Density and elastic constant C13 of crystals of space group P3m1, a worked exercise

The density and elastic constant C13 of 8 crystals of space group P3m1 appear in the table that follows. They come from calculations with PET-OMat-S+D3(BJ), carried out in UPET.

<table>
<tr><th>crystal</th><th>density (g/cm³)</th><th>C13 (GPa)</th></tr>
<tr><td>Al3Ga3AsP5</td><td>3.5</td><td>38</td></tr>
<tr><td>Ga4In4Se5S3</td><td>5.0</td><td>11</td></tr>
<tr><td>In2SeS</td><td>5.1</td><td>15</td></tr>
<tr><td>Ca2SbI</td><td>3.6</td><td>17</td></tr>
<tr><td>Hf2SeS3</td><td>6.6</td><td>11</td></tr>
<tr><td>In8Te2Se3S3</td><td>5.3</td><td>15</td></tr>
<tr><td>Mg6Te2Se3S</td><td>3.4</td><td>33</td></tr>
<tr><td>Ge3SeS5</td><td>4.2</td><td>17</td></tr>
</table>

The elastic constant C13 and the density broadly move in opposite directions: the crystals with a higher elastic constant C13 are, for the most part, those with a lower density. Compare In8Te2Se3S3 with Ga4In4Se5S3: In8Te2Se3S3 has the higher elastic constant C13, 15 GPa as against 11 GPa, and yet its density (5.3 g/cm³) is higher than that of Ga4In4Se5S3 (5.0 g/cm³). Taking the 3 crystals that contain indium on their own, we find a mean elastic constant C13 of 14 GPa. For the remainder the mean is 23 GPa.